# Lattice parameter b, lattice parameter a, density and band gap of crystals of space group P2

The table below lists lattice parameter b, lattice parameter a, density and band gap for 7 crystals of space group P2. All values were calculated with r2SCAN+rVV10 in the unnamed code.

```
crystal	b (Å)	a (Å)	density (g/cm³)	band gap (eV)
SiSn2PbO8	5.6394	4.60	7.516	1.52
MgMnW2O8	5.6921	4.71	7.201	1.54
HfTiCl8	7.2434	6.05	3.293	2.61
SiGeSn2O8	5.4314	4.50	6.478	2.96
SnSiO4	4.8630	5.68	4.120	3.26
HfSiSn2O8	5.5552	4.62	7.348	3.28
TiSi3Sn2O12	4.9705	5.68	3.613	4.00
```

The largest lattice parameter a belongs to HfTiCl8, with 6.05 Å. The smallest belongs to SiGeSn2O8, with 4.50 Å. Lattice parameter a and density mostly move in opposite directions. Where the lattice parameter a is larger, the density is usually lower. Compare HfSiSn2O8 with SiGeSn2O8. HfSiSn2O8 has the larger lattice parameter a of the two, 4.62 Å against 4.50 Å. Its density is still higher, 7.348 g/cm³ against 6.478 g/cm³.